Crystals that contain antimony compared by volume per atom, density and formation energy

For 7 crystals that contain antimony, we calculated the volume per atom, density and formation energy with PET-MAD-S 1.6, using UPET 0.3.1, and collect the results here. The mean atomic mass is not a calculated result but follows from the formula.

```
crystal,structure,volume per atom (Å³),density (g/cm³),mean atomic mass (u),formation energy (eV/atom)
Zr2CuSb3,P-4m2,22.3,7.579,102,-0.52
Mg6Sb3As,Cm,24.9,3.914,59,-0.55
In3SbPN,P3m1,24.6,5.748,85,0.02
Ga5Sb2As2P,Imm2,24.5,5.232,77,-0.34
Ga2Sb3AsP4,R3m,28.6,4.081,70,0.03
Ba2BiSbS6,C2/m,27.0,4.901,80,-1.16
NaCu2SbS4,I-42m,21.6,3.837,50,-0.52
```

For these crystals, knowing the volume per atom says little about the density. Mean atomic mass over volume per atom gives the density. Taking the mass in u and the volume in Å³, one multiplies by 1.6605 to obtain g/cm³. For the 3 crystals that contain arsenic, the mean volume per atom is 26.0 Å³, compared with 23.9 Å³ for all other entries. In this set, the volume per atom is largest for Ga2Sb3AsP4 (28.6 Å³) and smallest for NaCu2SbS4 (21.6 Å³).